Table of volume per atom and density for crystals that contain manganese

The table lists the volume per atom and density of 10 crystals that contain manganese, as calculated with PBE in VASP.

```
crystal             volume per atom (Å³)  density (g/cm³)
NbMn (zinc blende)                 20.09              6.1
MnO (I-43m)                        17.18              3.4
MnO (Pmmm)                         13.08              4.5
MnH4 (P-6m2)                        5.79              3.4
Lu2MnBr (P-6m2)                    23.87              8.4
MnSb (CsCl type)                   19.02              7.7
Mn2Al2Cu (P-6m2)                   15.54              4.9
MnGa3 (Fm-3m)                      14.98              7.3
MnN (Fd-3m)                         8.72              6.6
MnRhBi3 (Cmmm)                     25.50             10.2
```

Crystals with a larger volume per atom tend to have a higher density as well. This does not hold for every pair. MnO (I-43m) has a larger volume per atom than MnN (17.18 Å³ against 8.72 Å³), but a lower density (3.4 g/cm³ against 6.6 g/cm³). Density is obtained as the mean atomic mass divided by the volume per atom. With the mass in u and the volume in Å³, the quotient is multiplied by 1.6605 to give g/cm³.

Slightly larger volumes than measured are typical for PBE, so the densities listed here are likely slightly too low.